## Results for point defects in crystals that contain antimony: density of states near the Fermi level and distance to the site's neighbours

For 17 point defects in crystals that contain antimony, the density of states near the Fermi level and distance to the site's neighbours were computed at the PBE level with VASP 6.6.1. The table gives the results.

| crystal | crystal structure | defect | DOS within 0.4 eV of the Fermi level (states/eV per atom) | mean distance to neighbours (Å) |
|---|---|---|---|---|
| Hf5Sb4 | P6_3/mcm | Ta-doped, cell of 36 atoms | 0.594 | 3.21 |
| GaSb | I-4m2 | 25% Sn | 0.445 | 3.10 |
| LaSb2As3 | Amm2 | 8.33% Sn, +1.5% biaxial strain in the (10-10) plane | 0.426 | 3.06 |
| ZnGeSb2 | P-4m2 | Hg-doped, cell of 32 atoms | 0.421 | 3.07 |
| Cu2BiSb | P-6m2 | 25% Cd, −2% biaxial strain in the (0001) plane | 0.357 | 2.76 |
| MgAgSb | P4/nmm | Si-doped, cell of 24 atoms | 0.330 | 2.87 |
| Cu2Sb | P4/nmm | Pd-doped, cell of 24 atoms | 0.320 | 2.77 |
| In5Sb4As | R3m | 25% Te | 0.258 | 2.97 |
| GaInSbAs | R3m | 25% Te | 0.223 | 2.91 |
| AlIn2Sb2As | P3m1 | Cd-doped, cell of 24 atoms | 0.163 | 2.76 |
| In2SbP | R3m | 25% S | 0.155 | 2.75 |
| GaIn2SbAs2 | P3m1 | Hg-doped, cell of 24 atoms | 0.148 | 2.69 |
| Ga3Sb2As | P3m1 | Zn-doped, cell of 24 atoms | 0.140 | 2.62 |
| AlInSbP | P3m1 | 11.1% Mg | 0.128 | 2.66 |
| Ga3InSb2As2 | R3m | 12.5% N | 0.122 | 2.20 |
| GaInSb2 | R3m | 12.5% Pb | 0.118 | 2.98 |
| Ga4Sb3As | R3m | S-doped, cell of 32 atoms | 0.096 | 2.59 |

No crystal in the table exceeds the density of states near the Fermi level of Ta-doped Hf5Sb4, and none falls below that of S-doped Ga4Sb3As. Crystals with a higher density of states near the Fermi level mostly have a larger distance to the site's neighbours as well.

An exception appears between Cu2BiSb with 25% Cd (density of states near the Fermi level 0.357 states/eV per atom, distance to the site's neighbours 2.76 Å) and GaInSb2 with 12.5% Pb (density of states near the Fermi level 0.118 states/eV per atom, distance to the site's neighbours 2.98 Å). The density of states near the Fermi level is higher for Cu2BiSb with 25% Cd, but its distance to the site's neighbours is smaller. Averaged over the 8 crystals that contain indium, the density of states near the Fermi level is 0.164 states/eV per atom. The remaining crystals average 0.348 states/eV per atom.